This table gives calculated values of the surface energy, mean nearest-neighbour distance and work function for 13 films that contain carbon. The calculations used PBEsol and were carried out in GPAW 26.7.0.

```
crystal         crystal structure    film  surface energy (J/m²)  mean nearest-neighbour distance (Å)  work function (eV)
Sc3CoC4(010)                 Immm   6.4 Å                    2.6                                 1.80               4.124
Si2PbC3(11-20)               P3m1   4.9 Å                    1.7                                 1.85               4.835
MoCS(010)                  Cmc2_1  20.2 Å                    1.1                                 1.87               4.869
Si3C(11-20)                  P3m1   5.0 Å                    1.0                                 1.97               5.179
SiGe2C(100)                Pmn2_1   6.2 Å                    1.4                                 2.02               4.440
HfWC(11-20)                  P3m1   6.2 Å                    3.3                                 2.09               3.503
TaNbC(11-20)                 P3m1   4.7 Å                    3.5                                 2.09               3.578
Ta2NbC3(010)                 Immm   8.9 Å                    1.8                                 2.12               3.610
TaNb2C3(010)                 Immm   8.9 Å                    1.8                                 2.13               3.634
HfTiC2(110)                P4/mmm   4.5 Å                    1.9                                 2.13               3.511
NbC(001)                rock salt  13.3 Å                    1.7                                 2.17               3.789
Si3Ge3PbC(010)                 Cm  11.5 Å                    0.8                                 2.17               4.380
TaC(110)                rock salt  15.7 Å                    3.6                                 2.18               4.169
```

Crystals with a higher surface energy generally have a smaller work function, although the relation is not strict. One deviation concerns TaC(110) and Ta2NbC3(010). The surface energy is higher for TaC(110), at 3.6 J/m² against 1.8 J/m², but the work function of TaC(110), 4.169 eV, is larger than that of Ta2NbC3(010), 3.610 eV. In the comparison of Sc3CoC4(010) with TaNb2C3(010), the expected relation is again not observed: Sc3CoC4(010) shows the higher surface energy (2.6 J/m² versus 1.8 J/m²), and yet its work function of 4.124 eV is larger than the value of 3.634 eV for TaNb2C3(010). Among the crystals in the table, 4 contain silicon. Their mean work function is 4.708 eV, compared with 3.865 eV for the remainder. Among the crystals in the table, Si3C(11-20) has the largest work function, at 5.179 eV, and HfWC(11-20) has the smallest work function, at 3.503 eV.